Crystals of space group R-3m: elastic constant C33, density and Young's modulus

The following table gives elastic constant C33, density and Young's modulus for each of 15 crystals of space group R-3m, as calculated at the PBEsol level in VASP 6.6.1.

```json
[
  {"crystal": "Sc3GaH12", "C33 (GPa)": 66.1, "density (g/cm³)": 1.42, "Young's modulus (GPa)": 21},
  {"crystal": "K5ICl4", "C33 (GPa)": 24.4, "density (g/cm³)": 2.35, "Young's modulus (GPa)": 23},
  {"crystal": "Cu3AgO2", "C33 (GPa)": 110.1, "density (g/cm³)": 6.64, "Young's modulus (GPa)": 31},
  {"crystal": "Na2HCl", "C33 (GPa)": 44.3, "density (g/cm³)": 1.87, "Young's modulus (GPa)": 35},
  {"crystal": "RbBiTe2", "C33 (GPa)": 43.9, "density (g/cm³)": 6.04, "Young's modulus (GPa)": 38},
  {"crystal": "NaPt2S3", "C33 (GPa)": 39.9, "density (g/cm³)": 6.94, "Young's modulus (GPa)": 45},
  {"crystal": "BaSnTe2", "C33 (GPa)": 58.3, "density (g/cm³)": 5.77, "Young's modulus (GPa)": 51},
  {"crystal": "Sb", "C33 (GPa)": 52.5, "density (g/cm³)": 6.77, "Young's modulus (GPa)": 72},
  {"crystal": "ScInS2", "C33 (GPa)": 111.0, "density (g/cm³)": 4.30, "Young's modulus (GPa)": 79},
  {"crystal": "Li3Ga2", "C33 (GPa)": 94.0, "density (g/cm³)": 3.64, "Young's modulus (GPa)": 85},
  {"crystal": "In2AsP", "C33 (GPa)": 107.3, "density (g/cm³)": 6.49, "Young's modulus (GPa)": 85},
  {"crystal": "Sb4C3", "C33 (GPa)": 77.5, "density (g/cm³)": 6.78, "Young's modulus (GPa)": 97},
  {"crystal": "Sc2GeS", "C33 (GPa)": 148.0, "density (g/cm³)": 4.32, "Young's modulus (GPa)": 109},
  {"crystal": "SrHfN2", "C33 (GPa)": 365.1, "density (g/cm³)": 8.74, "Young's modulus (GPa)": 299},
  {"crystal": "YZrN2", "C33 (GPa)": 413.6, "density (g/cm³)": 6.72, "Young's modulus (GPa)": 383}
]
```

There is a general tendency for the elastic constant C33 to be higher in crystals whose Young's modulus is higher. Against this trend, NaPt2S3 has a higher Young's modulus than Sc3GaH12 (45 GPa versus 21 GPa), and still the elastic constant C33 of NaPt2S3 is lower: 39.9 GPa against 66.1 GPa. The elastic constant C33 ranges from 24.4 GPa for K5ICl4 to 413.6 GPa for YZrN2.